Overview of maximum atomic spin moment and gap between filled and empty levels in point defects in crystals that contain lithium

Each of the 12 point defects in crystals that contain lithium in the table was calculated with PBE in CP2K 2026.2, and the columns give the resulting maximum atomic spin moment and gap between filled and empty levels. Before these calculations, all structures had been relaxed with PBEsol.

| crystal | crystal structure | defect | max. spin moment of an atom (μB) | gap between filled and empty levels (eV) |
|---|---|---|---|---|
| LiBO2 | I-42d | Co-doped, cell of 32 atoms | 2.890 | 0.459 |
| LiO | P-62m | Cl-doped, cell of 36 atoms | 0.091 | 0.000 |
| Li2NbBiO6 | R3 | Hf-doped, cell of 40 atoms | 0.132 | 0.000 |
| Li6ZnCl8 | Fm-3m | Cl vacancy (6-fold site), cell of 29 atoms | 0.236 | 0.190 |
| LiCl | Immm | Zn-doped, +1.5% biaxial strain in the (110) plane, cell of 54 atoms | 0.866 | 0.395 |
| Li6MgCl8 | Fm-3m | Cl vacancy (5-fold site), cell of 29 atoms | 0.533 | 0.411 |
| NaLiTaNbO6 | R3 | Li vacancy, cell of 39 atoms | 0.097 | 0.000 |
| LiNbO3 | R3c | Sn-doped, cell of 40 atoms | 0.152 | 0.000 |
| LiH2N | I-4 | H vacancy (site 1 of 2), cell of 31 atoms | 0.949 | 0.928 |
| Na3Li3I2Cl4 | P2/m | Cl vacancy (site 1 of 2), cell of 23 atoms | 0.313 | 0.000 |
| Li2VAlO4 | Pmmn | V-on-Li antisite, cell of 32 atoms | 2.475 | 0.135 |
| LiAg3I4 | P-43m | Pd-doped, cell of 32 atoms | 0.465 | 0.000 |

Most crystals with a larger gap between filled and empty levels also show a larger maximum atomic spin moment, although the pattern is not strict. Compare the Cl vacancy in Li6MgCl8 and the V-on-Li antisite in Li2VAlO4: the gap between filled and empty levels is 0.411 eV for the Cl vacancy in Li6MgCl8 and 0.135 eV for the V-on-Li antisite in Li2VAlO4, yet the maximum atomic spin moment of the Cl vacancy in Li6MgCl8, 0.533 μB, is smaller than that of the V-on-Li antisite in Li2VAlO4, 2.475 μB. The mean maximum atomic spin moment is 0.127 μB among the 3 crystals that contain niobium and 0.980 μB among the others. The largest maximum atomic spin moment in the table belongs to Co-doped LiBO2 (2.890 μB), the smallest to Cl-doped LiO (0.091 μB).